**Calculated heat capacity at 300 K and formation energy for crystals that contain vanadium**

Here we look at 11 crystals that contain vanadium. Their heat capacity at 300 K and formation energy were calculated with PBEsol, using VASP, and are given in the table.

| crystal | structure | isobaric heat capacity at 300 K (J/(K·mol of atoms)) | formation energy (eV/atom) |
|---|---|---|---|
| ZrV2 | cubic Laves | 25.5 | 0.040 |
| VCr3 | Fm-3m | 22.3 | -0.069 |
| V2Sn | I4/mmm | 23.7 | -0.127 |
| VCr | CsCl type | 22.9 | -0.087 |
| NbV2B6 | R-3m | 15.8 | -0.761 |
| VW3 | Fm-3m | 23.6 | -0.089 |
| LaLuV2O8 | I-4m2 | 18.9 | -3.103 |
| V3Cr | Fm-3m | 23.8 | -0.037 |
| VInFe2 | Heusler | 23.6 | 0.031 |
| LaVO4 | I4_1/amd | 19.0 | -3.123 |
| VZn3 | Cu3Au type | 24.1 | -0.063 |

When we compare the formation energy with the heat capacity at 300 K, we see that a higher formation energy usually comes with a higher heat capacity at 300 K. This does not hold for VCr3 and V2Sn, though: the formation energy of VCr3 is higher (-0.069 eV/atom compared with -0.127 eV/atom), yet its heat capacity at 300 K is lower than that of V2Sn (22.3 J/(K·mol of atoms) compared with 23.7 J/(K·mol of atoms)).